Listed below are 15 crystals that contain phosphorus together with their density and mean nearest-neighbour distance. These quantities were computed with MACE-MPA-0, and the calculations were run in MACE 0.3.16. Of the quantities listed, the mean atomic mass alone is taken from the formula and not from the calculations.

| crystal | structure | density (g/cm³) | mean nearest-neighbour distance (Å) | mean atomic mass (u) |
|---|---|---|---|---|
| LiMnPO4 | I-4 | 2.82 | 1.70 | 22.41 |
| SnPbP2 | P2/c | 6.00 | 2.44 | 96.96 |
| Al5Sb2AsP2 | P1 | 3.51 | 2.45 | 51.53 |
| Al5GaP6 | Pmm2 | 2.61 | 2.38 | 32.54 |
| RuP4 | P-1 | 4.79 | 2.22 | 44.99 |
| NbPO5 | P4/nmm | 3.77 | 1.61 | 29.12 |
| Ga3As2P | Cc | 4.77 | 2.42 | 65.00 |
| AlGa2AsP4 | P-4m2 | 3.48 | 2.40 | 45.66 |
| Ni2AsP | P-6m2 | 6.83 | 2.39 | 55.82 |
| CdNi3P | Pm-3m | 7.20 | 2.27 | 63.89 |
| Al2In2AsP3 | Fmm2 | 3.89 | 2.45 | 56.43 |
| GaIn3Sb3P | Cm | 5.25 | 2.68 | 101.30 |
| NbP2 | C2/m | 5.40 | 2.45 | 51.62 |
| ScBAsP | R3m | 3.65 | 2.13 | 40.42 |
| ZrHf3PC3 | Pmmm | 10.32 | 2.34 | 86.71 |

Of all the entries, ZrHf3PC3 shows the highest density (10.32 g/cm³), while Al5GaP6 shows the lowest density (2.61 g/cm³). In general, the density tends to be higher where the mean atomic mass is higher. GaIn3Sb3P and CdNi3P do not follow the tendency. The mean atomic mass is 101.30 u for GaIn3Sb3P and 63.89 u for CdNi3P, so higher for GaIn3Sb3P, while the density of GaIn3Sb3P (5.25 g/cm³) is lower than that of CdNi3P (7.20 g/cm³). GaIn3Sb3P has heavier atoms than CdNi3P and is nevertheless less dense. The explanation lies in the volume per atom, which is 32.025 Å³ for GaIn3Sb3P and 14.739 Å³ for CdNi3P, since density is the ratio of mean atomic mass to volume per atom. In the comparison of Ga3As2P with Ni2AsP, the expected relation is again not observed: Ga3As2P shows the higher mean atomic mass (65.00 u versus 55.82 u), and yet its density of 4.77 g/cm³ is lower than the value of 6.83 g/cm³ for Ni2AsP. That Ga3As2P is less dense than Ni2AsP while having the heavier atoms is explained by the space they occupy: 22.634 Å³ per atom in Ga3As2P and 13.577 Å³ in Ni2AsP. Density depends only on mean atomic mass and volume per atom, and here the volume prevails. Taken as a group, the 4 crystals that contain aluminium reach a mean density of 3.37 g/cm³. The mean for the rest of the table is 5.53 g/cm³.